**Mean nearest-neighbour distance and surface energy of films that contain ruthenium**

The following table contains calculated values: the mean nearest-neighbour distance and surface energy of 13 films that contain ruthenium, obtained with PET-OMAD-S in UPET 0.3.1.

```
crystal         crystal structure    film  mean nearest-neighbour distance (Å)  surface energy (J/m²)
TiRu(110)               CsCl type   8.6 Å                               2.5732                  2.615
RuTe2(001)                   Pa-3   6.5 Å                               2.5742                  0.952
Mg3Ru2(001)                P4_132   5.2 Å                               2.5963                  1.468
TaAlRu2(110)               P4/mmm   8.7 Å                               2.5880                  2.579
RuRe(11-20)                  R-3m   8.1 Å                               2.5571                  3.237
TiRuSi(001)                  Pnma  10.9 Å                               2.4173                  2.397
TiTaRu2(110)               P4/mmm   8.8 Å                               2.6107                  2.376
Al4RuOs(110)                 C2/m  11.8 Å                               2.5461                  2.343
NiRuGe4(11-20)               R-3m   6.1 Å                               2.4232                  1.088
Ta3Ru(110)                 P4/mmm   6.8 Å                               2.6886                  2.734
Al4CuRu(100)                 I422   8.9 Å                               2.4912                  1.821
In3Ru(001)               P4_2/mnm   3.7 Å                               2.6724                  1.382
NbAl2Ru(100)                I-4m2   7.9 Å                               2.5859                  1.931
```

Of the crystals listed, RuRe(11-20) has the highest surface energy, 3.237 J/m², and RuTe2(001) the lowest, 0.952 J/m². For this set, the surface energy and the mean nearest-neighbour distance appear to be unrelated. The 3 crystals that contain tantalum have a mean surface energy of 2.563 J/m², while the others have one of 1.923 J/m².